### Maximum zone-centre phonon frequency without LO shift, density and minimum optical phonon frequency of crystals of space group R-3

The table below gives the maximum zone-centre phonon frequency without LO shift, density and minimum optical phonon frequency of 9 crystals of space group R-3, calculated with PET-OMat-S+D3(BJ) in UPET 0.3.1.

| crystal | max. phonon at Γ, no LO shift (cm⁻¹) | density (g/cm³) | min. optical phonon at Γ (cm⁻¹) |
|---|---|---|---|
| Na2SnTeO6 | 772.93 | 5.5 | 65.7 |
| HfSn2S6 | 326.05 | 5.0 | 38.8 |
| Al6TeO12 | 791.56 | 4.6 | 228.3 |
| Li8SnO6 | 665.00 | 3.5 | 206.1 |
| ScInB2S6 | 836.34 | 3.3 | 62.5 |
| Li8ZrO6 | 695.86 | 3.1 | 197.3 |
| LaScB2S6 | 827.63 | 3.1 | -60.9 |
| YScB2S6 | 832.32 | 2.9 | 51.5 |
| ScCl3 | 349.48 | 2.4 | 79.3 |

The maximum zone-centre phonon frequency without LO shift and the density do not appear to be related in any consistent way here.

A negative value in the table below should be read as an imaginary frequency, and it shows that the structure is not stable as it stands.